None of the numbers in this table were measured. They are the outward shift of the neighbours, maximum shift of a host atom and defect formation energy of 12 silicon vacancies, computed with MACE-MPA-0 in MACE.

```
crystal    crystal structure                                                      defect  mean outward shift of neighbours (Å)  max. shift of a host atom (Å)  defect formation energy (eV)
ScInSi2O7                 C2                                Si vacancy, cell of 32 atoms                                  0.33                          1.241                        14.095
NbSi2C3                 P3m1                  Si vacancy (site 1 of 2), cell of 23 atoms                                  0.33                          0.421                         5.799
SiGeO4              P2_12_12                                Si vacancy, cell of 23 atoms                                  0.11                          0.216                        12.775
Pt2Si3              P6_3/mmc                  Si vacancy (6-fold site), cell of 39 atoms                                  0.06                          0.069                        −0.071
CoNi3Si8               Pm-3m                                Si vacancy, cell of 23 atoms                                  0.04                          0.094                         1.135
ZrCuSiAs              P4/nmm                                Si vacancy, cell of 31 atoms                                  0.02                          0.038                         2.220
Hf3TaSi8                C222  Si vacancy (next to 4 Hf, 9 Si and 1 Ta), cell of 23 atoms                                 −0.02                          0.106                         1.707
MoSi2                 P6_222                                Si vacancy, cell of 26 atoms                                 −0.03                          0.137                         1.422
ZrSiO                 P4/nmm                                Si vacancy, cell of 23 atoms                                 −0.21                          0.214                         0.377
YTaSi2O8               I-4m2                  Si vacancy (site 1 of 2), cell of 35 atoms                                 −0.23                          0.601                        11.306
Si14GeSn               P-42m                  Si vacancy (site 1 of 5), cell of 31 atoms                                 −0.25                          0.606                         2.311
Si8Ge3Sn                P3m1                  Si vacancy (site 6 of 8), cell of 35 atoms                                 −0.27                          0.396                         2.058
```

As a rule of thumb, the maximum shift of a host atom follows the defect formation energy here. A crystal whose defect formation energy is higher mostly has a maximum shift of a host atom that is larger. Compare the Si vacancy in ZrCuSiAs and the Si vacancy in ZrSiO: the defect formation energy is higher for the Si vacancy in ZrCuSiAs (2.220 eV, against 0.377 eV), while the maximum shift of a host atom is smaller (0.038 Å, against 0.214 Å). If we separate the 4 crystals that contain oxygen from the rest, the mean maximum shift of a host atom comes to 0.568 Å for that group and 0.233 Å for the others. Of all the crystals in the table, the Si vacancy in ScInSi2O7 has the largest maximum shift of a host atom, at 1.241 Å, and the Si vacancy in ZrCuSiAs has the smallest, at 0.038 Å.

Each defect here is neutral, and its energy is defined with respect to the pure elements, with which atoms are exchanged.